This table collects calculated minimum optical phonon frequency, maximum zone-centre phonon frequency without LO shift and volume per atom for 6 crystals of space group F-43m that contain oxygen. The method throughout is PET-OMat-S, and the program is UPET.

| crystal | min. optical phonon at Γ (cm⁻¹) | max. phonon at Γ, no LO shift (cm⁻¹) | volume per atom (Å³) |
|---|---|---|---|
| MgTi4NiO8 | 130.8 | 606.5 | 11.16 |
| MnGa4FeO8 | 126.2 | 663.9 | 11.20 |
| LaZnTlMoO6 | -196.1 | 771.1 | 13.07 |
| SrCaHfBiO6 | -216.8 | 786.0 | 15.31 |
| TaGePbBiO6 | -236.5 | 798.9 | 15.53 |
| WSiO4 | -92.1 | 1060.5 | 23.19 |

If the rows are arranged by the volume per atom, the maximum zone-centre phonon frequency without LO shift rises or falls in step with it from the first row to the last, with no exception. Among these crystals the volume per atom is largest for WSiO4 and smallest for MgTi4NiO8, with values of 23.19 Å³ and 11.16 Å³. Where the table below lists a negative phonon frequency, read it as an imaginary frequency. The structure in that row is therefore not stable in this form.